**Computed values for point defects in crystals that contain hafnium: defect formation energy and gap between filled and empty levels**

The following data cover 11 point defects in crystals that contain hafnium. Their defect formation energy and gap between filled and empty levels were calculated with r2SCAN, using GPAW 26.7.0.

```
crystal,crystal structure,defect,defect formation energy (eV),gap between filled and empty levels (eV)
Hf2SiGeO8,I-4,"Hf vacancy (site 1 of 2), cell of 23 atoms",17.8,0.20
HfTiO4,P2_12_12,"Hf vacancy, cell of 23 atoms",17.3,0.65
HfTi3O8,C222,"Xe interstitial, cell of 37 atoms",8.2,2.76
HfTi2VO8,Pm,"O vacancy (site 6 of 8), cell of 23 atoms",6.0,0.62
HfTiSe4,Pc,"Ti vacancy, cell of 23 atoms",5.2,0.00
HfO2,Pca2_1,"H interstitial, cell of 25 atoms",3.2,0.00
Ba3HfSn2O9,P4/mmm,"H interstitial, cell of 31 atoms",2.2,0.00
Hf2Sn2TeS7,Cm,"S vacancy (site 3 of 5), cell of 23 atoms",1.9,0.58
HfSnS4,Imma,"S vacancy (next to 1 Hf and 2 Sn), cell of 23 atoms",1.6,0.50
SrHfCu10,P6/mmm,"Cu vacancy (site 1 of 3), cell of 35 atoms",1.4,0.00
ZrHfSn2O8,Pm,"Zr-on-Sn antisite (site 1 of 2), cell of 24 atoms",-6.1,3.92
```

The defect formation energy ranges from -6.1 eV for the Zr-on-Sn antisite in ZrHfSn2O8 to 17.8 eV for the Hf vacancy in Hf2SiGeO8. No clear pattern links the defect formation energy to the gap between filled and empty levels in these data. Taking the 4 crystals that contain tin separately gives a mean defect formation energy of -0.1 eV, while the remaining crystals average 8.4 eV. The defects are neutral, and their energies are for atoms exchanged with the pure elements.